## Crystals of space group Pmc2_1 that contain platinum: lattice parameter c and formation energy

Calculated values of lattice parameter c and formation energy are given below for 7 crystals of space group Pmc2_1 that contain platinum. All were obtained with PET-OMat-S using UPET.

| crystal | c (Å) | formation energy (eV/atom) |
|---|---|---|
| NiPdPtSi | 5.5867 | −0.361 |
| NiPtSi2 | 5.4075 | −0.566 |
| TaPt2Si3 | 5.5770 | −0.586 |
| VPt2Si3 | 5.4613 | −0.586 |
| PdPtSi2 | 5.6031 | −0.597 |
| TiAl2Pt | 4.9472 | −0.614 |
| NbPt2Si3 | 5.5878 | −0.631 |

No systematic connection is found between the lattice parameter c and the formation energy of the crystals listed. No monotonic change of the formation energy is observed down the group in the series VPt2Si3 −0.586 eV/atom, NbPt2Si3 −0.631 eV/atom, TaPt2Si3 −0.586 eV/atom, in which only one element is changed.